The following table gives the outward shift of the neighbours, defect formation energy and maximum shift of a host atom of 9 point defects in crystals that contain carbon. The values are results of PBE calculations carried out in the unnamed code.

| crystal | crystal structure | defect | mean outward shift of neighbours (Å) | defect formation energy (eV) | max. shift of a host atom (Å) |
|---|---|---|---|---|---|
| ZrHf3C4 | Pmmm | Hf-on-Zr antisite, cell of 32 atoms | -0.011 | -0.13 | 0.01 |
| TaVC2 | R-3m | V vacancy, cell of 27 atoms | 0.048 | 4.41 | 0.10 |
| Al2Fe3Mo3C2 | P-4m2 | Mo-on-Fe antisite (10-fold site), cell of 30 atoms | 0.097 | 0.53 | 0.10 |
| MgNi3C | Pm-3m | Ni-on-Mg antisite, cell of 35 atoms | -0.100 | 1.64 | 0.11 |
| Zr8CN7 | C2/m | Zr vacancy (site 4 of 4), cell of 31 atoms | 0.104 | 3.09 | 0.11 |
| TaNbC | C2/m | C vacancy, +1.5% biaxial strain in the (11-20) plane, cell of 23 atoms | 0.033 | 3.09 | 0.12 |
| ScNbInC | P6_3mc | Nb vacancy, cell of 31 atoms | 0.103 | 4.73 | 0.12 |
| Zr3CN2 | C2/m | Zr vacancy (next to 2 C and 4 N), cell of 23 atoms | 0.107 | 4.77 | 0.13 |
| Nb2CN | Imm2 | Nb vacancy, cell of 31 atoms | 0.154 | 4.14 | 0.20 |

Of the crystals in the table, the Nb vacancy in Nb2CN has the largest maximum shift of a host atom, at 0.20 Å, and the Hf-on-Zr antisite in ZrHf3C4 the smallest, at 0.01 Å. The defect formation energy and the maximum shift of a host atom broadly go together: crystals whose defect formation energy is higher mostly have a larger maximum shift of a host atom. The V vacancy in TaVC2 and the C vacancy in TaNbC do not fit the pattern. With 4.41 eV, the V vacancy in TaVC2 has a higher defect formation energy than the C vacancy in TaNbC with 3.09 eV, yet the maximum shift of a host atom of the V vacancy in TaVC2 (0.10 Å) is smaller than that of the C vacancy in TaNbC (0.12 Å). Dividing the table by whether the crystals contain niobium gives a mean maximum shift of a host atom of 0.15 Å for the 3 that do and 0.09 Å for those that do not. Defect energies are for neutral defects, with atoms exchanged with the pure elements.